For 11 crystals of two elements, the degree of spin polarisation near the Fermi level, density of states near the Fermi level and maximum atomic spin moment were calculated with LDA using FLEUR MaX-R8.1. The results are tabulated below. Geometry: relaxed with PBEsol prior to the calculations recorded here. The mean atomic mass in the table was not calculated in these runs. It follows from the formula.

```
crystal    structure  degree of spin polarisation (%)  DOS within 0.2 eV of the Fermi level (states/eV per atom)  mean atomic mass (u)  max. spin moment of an atom (μB)
CoCu3           Pmm2                             51.9                                                       0.84                  62.4                              1.34
CrRh3     Cu3Au type                             40.9                                                       0.93                  90.2                              1.37
CoRu7           Cmmm                              3.8                                                       1.88                  95.8                              1.54
Fe4Ni3          I4mm                              1.6                                                       1.05                  57.1                              2.33
ZrFe2    cubic Laves                             17.0                                                       1.36                  67.6                              1.38
MgMn       CsCl type                             31.1                                                       0.88                  39.6                              3.15
VF2         fluorite                            100.0                                                       0.66                  29.6                              2.55
CoPt       CsCl type                             69.2                                                       1.91                 127.0                              1.76
MnTe     zinc blende                             51.1                                                       0.81                  91.3                              4.22
MnBe3     Cu3Au type                             60.0                                                       0.56                  20.5                              0.79
FeB             Cmcm                             59.5                                                       0.85                  33.3                              1.07
```

At the top of the range for density of states near the Fermi level stood CoPt with 1.91 states/eV per atom, and at the bottom stood MnBe3 with 0.56 states/eV per atom. Crystals with a higher mean atomic mass mostly had a higher density of states near the Fermi level as well. MnTe and Fe4Ni3 were one exception. Although MnTe had the higher mean atomic mass (91.3 u, against 57.1 u for Fe4Ni3), its density of states near the Fermi level of 0.81 states/eV per atom was lower than the 1.05 states/eV per atom of Fe4Ni3. Averaged over the 3 crystals that contain cobalt, the density of states near the Fermi level was 1.54 states/eV per atom, against 0.89 states/eV per atom for the rest.